For 10 crystals of three elements, the table gives the maximum atomic spin moments obtained from HSE06 calculations in VASP. Relaxation of the crystal structures had been done beforehand with r2SCAN. From the formula alone follows the mean atomic mass, which is therefore not a calculated quantity.

```
crystal   structure  max. spin moment of an atom (μB)  mean atomic mass (u)
BaMnSb2      I4/mmm                               4.3                108.95
Cs3CoBr5     I4/mcm                               2.6                 95.24
Cs2MoBr6      Fm-3m                               1.8                 93.47
Hf3VO8        P-4m2                               1.0                 59.53
CdCoO2       P4/mmm                               2.8                 50.84
AlCo5Si4     P4/mmm                               1.0                 43.40
Y3CoO6        P-62m                               2.6                 42.16
MgCr2S4      spinel                               3.1                 36.65
Ti3CrN4      P4/mmm                               2.8                 31.45
KCoF3        P4/mmm                               2.8                 31.01
```

For these crystals, knowing the mean atomic mass says little about the maximum atomic spin moment.